**Cobalt vacancies: outward shift of the neighbours and maximum shift of a host atom**

Below are 10 cobalt vacancies. The outward shift of the neighbours and maximum shift of a host atom shown for them are SevenNet-0 results from SevenNet 0.13.0.

```
crystal,crystal structure,defect,mean outward shift of neighbours (Å),max. shift of a host atom (Å)
ScInCo6N2,P4/mmm,"Co vacancy (site 2 of 3), cell of 39 atoms",0.214,0.21
Co3O4,Fd-3m,"Co vacancy (6-fold site), cell of 27 atoms",0.180,0.28
MgCo2S4,spinel,"Co vacancy, cell of 27 atoms",0.147,0.26
CoSb3,Im-3,"Co vacancy, cell of 31 atoms",0.036,0.08
Zr4Co7Ge6,Im-3m,"Co vacancy (6-fold site), cell of 33 atoms",0.025,0.03
TaNbCo6,P4/mmm,"Co vacancy (next to 8 Co and 4 Nb), cell of 31 atoms",-0.022,0.03
CoSi,P2_13,"Co vacancy, cell of 31 atoms",-0.025,0.09
HfTiCo2Sb2,R3m,"Co vacancy (next to 1 Hf, 4 Sb and 3 Ti), cell of 23 atoms",-0.034,0.23
NbCo2,cubic Laves,"Co vacancy, cell of 23 atoms",-0.138,0.16
HfCo2Si2,I4/mmm,"Co vacancy, −1.5% biaxial strain in the (001) plane, cell of 24 atoms",-0.236,0.24
```

Does the outward shift of the neighbours follow the maximum shift of a host atom? In this table, not in any clear way.